For 11 magnesium-doped crystals, the change in volume per atom and distance to the site's neighbours were calculated with PBEsol, using VASP. The results are given in the following table.

| crystal | crystal structure | defect | change in volume (%) | mean distance to neighbours (Å) |
|---|---|---|---|---|
| Si2Ge | P3m1 | Mg-doped, cell of 24 atoms | 2.37 | 2.5801 |
| Li2ZrTeO6 | R3 | Mg-doped, cell of 40 atoms | 1.70 | 2.0302 |
| CaAgPO4 | Cmcm | Mg-doped, cell of 28 atoms | 1.21 | 2.0263 |
| GaAlAs2 | R3m | Mg-doped, cell of 28 atoms | 1.04 | 2.5547 |
| Li6BiSb | R-3m | Mg-doped, −0.5% biaxial strain in the (0001) plane, cell of 32 atoms | 0.98 | 3.0697 |
| ZnCdSe2 | P-4m2 | Mg-doped, cell of 32 atoms | 0.95 | 2.5697 |
| Y2Sc5InN8 | C222 | Mg-doped, cell of 32 atoms | -0.13 | 2.3309 |
| AlGaIn2Sb4 | Amm2 | Mg-doped, cell of 32 atoms | -0.48 | 2.7635 |
| GaInO3 | R32 | Mg-doped, cell of 40 atoms | -1.13 | 2.1264 |
| LaAuO2 | P6_3/mmc | Mg-doped, cell of 32 atoms | -3.45 | 2.2312 |
| TaFePb2O6 | Fm-3m | Mg-doped, cell of 40 atoms | -4.95 | 1.9852 |

The values in the table gave no indication that the change in volume per atom depended on the distance to the site's neighbours in a systematic way. A mean distance to the site's neighbours of 2.0799 Å was found for the 5 crystals that contain oxygen, and one of 2.6448 Å for the rest.